For 19 crystals of space group P-3m1, the table gives the bulk modulus, density and elastic constant C44 as calculated in MACE at the MACE-MPA-0 level.

| crystal | bulk modulus (GPa) | density (g/cm³) | C44 (GPa) |
|---|---|---|---|
| WMoB4 | 331 | 9.6 | 165.06 |
| CoMoP2 | 229 | 7.0 | 155.20 |
| TiAl2Ru3 | 206 | 8.0 | 128.78 |
| Sc2GaN3 | 203 | 5.1 | 99.36 |
| Zr3HfCr2N6 | 202 | 7.8 | 78.11 |
| CoCuPd | 165 | 9.7 | 57.21 |
| YScIn2O6 | 151 | 5.5 | 66.13 |
| AlGaAg2O4 | 148 | 6.5 | 29.23 |
| ScInCu2O4 | 123 | 5.3 | 15.23 |
| ZrTi2Pb3O9 | 123 | 7.8 | 54.20 |
| YInCu2O4 | 113 | 5.4 | 18.80 |
| TiZnAg2O4 | 111 | 6.4 | 17.73 |
| VMoTe2 | 80 | 7.7 | 65.31 |
| VMoSe2 | 80 | 7.7 | 131.59 |
| MgZn2Se3 | 68 | 5.5 | 33.43 |
| Sr3SO2 | 65 | 4.4 | 42.41 |
| Ga4In2Au3 | 61 | 9.4 | 11.26 |
| Sr2CaSe3 | 45 | 4.2 | 34.23 |
| Mn3CdTe4 | 42 | 6.3 | 14.48 |

WMoB4 has the highest elastic constant C44 in the table, 165.06 GPa, and Ga4In2Au3 has the lowest elastic constant C44, 11.26 GPa. Crystals with a higher elastic constant C44 mostly have a higher bulk modulus as well.

VMoSe2 and CoCuPd run counter to this tendency. The elastic constant C44 of VMoSe2 (131.59 GPa) exceeds that of CoCuPd (57.21 GPa), whereas the bulk modulus of VMoSe2 (80 GPa) is lower than that of CoCuPd (165 GPa). Likewise, the bulk modulus of Sr3SO2 is lower than that of ScInCu2O4 (65 GPa against 123 GPa), even though Sr3SO2 has the higher elastic constant C44, 42.41 GPa against 15.23 GPa. The mean elastic constant C44 is 129.29 GPa among the 4 crystals that contain molybdenum and 46.71 GPa among the rest.